**Mean nearest-neighbour distance and density: values for crystals that contain selenium**

Calculations with GAM in VASP supplied the mean nearest-neighbour distance and density shown below for 6 crystals that contain selenium. The mean atomic mass requires no calculation beyond the formula itself.

```
crystal   structure  mean nearest-neighbour distance (Å)  density (g/cm³)  mean atomic mass (u)
IrSe2        rutile                                2.508             8.93                 116.7
Mg4Se3S       P-43m                                2.536             2.89                  45.8
SrCa2Se3      P-3m1                                3.060             3.84                  67.4
Sc2Se3         C2/m                                2.668             4.23                  65.4
Mg6Se5S        C2/m                                2.704             3.79                  47.7
RuSe2        rutile                                2.484             6.74                  86.3
```

There is a general tendency for the mean atomic mass to be higher in crystals with a higher density. Compared with SrCa2Se3, Sc2Se3 has the higher density (4.23 g/cm³ against 3.84 g/cm³) and yet the lower mean atomic mass (65.4 u against 67.4 u). The atoms of SrCa2Se3 are heavier than those of Sc2Se3, yet SrCa2Se3 is less dense. The explanation is the volume per atom, 29.146 Å³ for SrCa2Se3 and 25.654 Å³ for Sc2Se3. Density being mean atomic mass divided by volume per atom, the additional room outweighs the heavier atoms. The density is highest for IrSe2 and lowest for Mg4Se3S, the two values being 8.93 g/cm³ and 2.89 g/cm³.